## Results for crystals that contain cadmium: Young's modulus, elastic constant C44 and elastic constant C11

For 8 crystals that contain cadmium, the table gives the Young's modulus, elastic constant C44 and elastic constant C11. These are calculated values, obtained with PET-OMAD-S in UPET.

```
crystal,Young's modulus (GPa),C44 (GPa),C11 (GPa)
CdS (NiAs type),44.25,8.28,104
Mg3Cd4Se5S2 (R3m),38.73,12.13,74
Cd5Se4S (R3m),40.62,12.69,77
MgCd3Te2S2 (P3m1),39.87,13.42,67
MgCdHgS3 (P3m1),42.12,13.46,84
ZnCdO2 (R3m),71.17,19.21,149
ZnCd2HgSe4 (P-4m2),46.44,24.64,81
Cd4CCl4 (I4/mmm),39.97,29.31,86
```

Of all the crystals listed, ZnCdO2 has the highest Young's modulus (71.17 GPa) and Mg3Cd4Se5S2 the lowest (38.73 GPa). There is a tendency for the Young's modulus and the elastic constant C11 to rise together, so a higher Young's modulus usually comes with a higher elastic constant C11.

The trend does not hold for ZnCd2HgSe4 and Cd4CCl4. With 46.44 GPa against 39.97 GPa, ZnCd2HgSe4 has the higher Young's modulus, and still its elastic constant C11, at 81 GPa, is lower than that of Cd4CCl4, at 86 GPa. Taking only the 5 crystals that contain sulfur, the mean Young's modulus is 41.12 GPa. The remaining crystals average 52.53 GPa.